UPET 0.3.1 was used to calculate Debye temperature, elastic constant C11 and density at the PET-OMat-S level for 8 crystals of space group P-6m2, and the table reports the values obtained.

| crystal | elastic Debye temperature (K) | C11 (GPa) | density (g/cm³) |
|---|---|---|---|
| RhRu9 | 510 | 525.0 | 12.187 |
| Co6WMo | 498 | 433.2 | 11.455 |
| ZnCo6P4 | 502 | 332.5 | 7.272 |
| Ta3WN4 | 550 | 629.3 | 15.013 |
| HfW5N6 | 450 | 519.7 | 15.623 |
| Sr3Te2Se | 206 | 56.0 | 4.590 |
| CoCu2Ag | 304 | 204.7 | 9.205 |
| Co2SeS | 310 | 171.9 | 6.938 |

Crystals with a higher elastic constant C11 mostly have a higher density as well. RhRu9 and HfW5N6 deviate from this tendency. RhRu9 has the higher elastic constant C11 of the two (525.0 GPa against 519.7 GPa), yet its density is lower than that of HfW5N6 (12.187 g/cm³ against 15.623 g/cm³). The 3 crystals that contain tungsten have a mean elastic constant C11 of 527.4 GPa. The others have a mean of 258.0 GPa.